**Calculated maximum atomic spin moment and density of states near the Fermi level of hydrogen interstitials**

For 9 hydrogen interstitials, the table gives the maximum atomic spin moment and density of states near the Fermi level. These are calculated values, obtained with r2SCAN in the unnamed plane-wave code. The atomic positions and cell shapes come from an earlier relaxation with PBEsol.

```
crystal	crystal structure	defect	max. spin moment of an atom (μB)	DOS within 0.4 eV of the Fermi level (states/eV per atom)
MnSe2	Pa-3	H interstitial, cell of 25 atoms	3.191	0.52
ThCr2Si2	I4/mmm	H interstitial, cell of 26 atoms	2.716	0.48
LuFe2	cubic Laves	H interstitial, cell of 25 atoms	2.389	0.63
Fe2B	I4/mcm	H interstitial, cell of 25 atoms	2.334	0.46
HfCo2	cubic Laves	H interstitial, cell of 25 atoms	1.320	0.72
CrSi	P2_13	H interstitial, cell of 33 atoms	1.273	0.66
Ti3VO8	Cmmm	H interstitial, cell of 25 atoms	1.040	0.18
NaNiO2	C2/m	H interstitial, cell of 37 atoms	1.036	0.17
LaCoSi	P4/nmm	H interstitial, cell of 25 atoms	0.585	0.54
```

If we sort the crystals by density of states near the Fermi level, their maximum atomic spin moment follows no clear pattern. The maximum atomic spin moment is largest for the H interstitial in MnSe2, at 3.191 μB, and smallest for the H interstitial in LaCoSi, at 0.585 μB.